The table lists density, formation energy, effective electron mass and minimum direct gap for 10 crystals of space group R-3m, calculated with LAK in VASP.

```
crystal     density (g/cm³)  formation energy (eV/atom)  electron mass (mₑ)  minimum direct gap (eV)
ZnPbS2                 6.35                     -0.6796                0.24                    1.765
MgZnSe2                5.08                     -0.8872                0.24                    1.341
K4CdAs2                2.55                     -0.5432                0.26                    1.080
Y6ScInN8               5.82                     -1.6660                0.38                    1.475
HfSnO4                 9.10                     -2.7698                0.38                    3.621
NaAgCl2                3.76                     -1.5145                0.39                    3.458
Y2Sc2InN5              5.66                     -1.5470                0.40                    1.853
HfGeO4                 8.69                     -2.4480                0.40                    2.709
Sc2Ga2InN5             6.19                     -0.8436                0.51                    2.787
ZrHfO4                 8.34                     -3.8053                1.06                    4.182
```

Where the effective electron mass is larger, the minimum direct gap is mostly larger as well. Y2Sc2InN5 is an exception: its effective electron mass is larger than that of HfSnO4 (0.40 mₑ against 0.38 mₑ), yet its minimum direct gap is smaller (1.853 eV against 3.621 eV). The mean effective electron mass is 0.61 mₑ among the 3 crystals that contain hafnium and 0.35 mₑ among the others.